### Mean nearest-neighbour distances of crystals that contain hafnium

For 8 crystals that contain hafnium, the table gives mean nearest-neighbour distances. The values come from PBEsol calculations that I run in Quantum ESPRESSO 7.5. No calculation goes into the mean atomic mass. The formula fixes it.

\begin{tabular}{lrr}
\hline
crystal & mean nearest-neighbour distance (Å) & mean atomic mass (u) \\
\hline
ZrHfAl4C5 (R3m) & 2.080 & 39.79 \\
La4Zr2HfO12 (R-3) & 2.133 & 58.35 \\
Hf4Al6AgAu (C2/m) & 2.761 & 98.39 \\
Hf2WMo2C5 (R-3m) & 2.203 & 79.28 \\
ScHf5FeSb2 (Amm2) & 2.735 & 137.42 \\
Hf3TiGe4 (Cmmm) & 2.630 & 109.23 \\
Hf2Pd (I4/mmm) & 2.849 & 154.47 \\
ZrHf2NiSi4 (Pm) & 2.476 & 77.40 \\
\hline
\end{tabular}

Crystals with a higher mean atomic mass mostly have a larger mean nearest-neighbour distance as well, though not without exception. Against this tendency, Hf2WMo2C5 has a higher mean atomic mass than ZrHf2NiSi4 (79.28 u against 77.40 u) and yet a smaller mean nearest-neighbour distance (2.203 Å against 2.476 Å).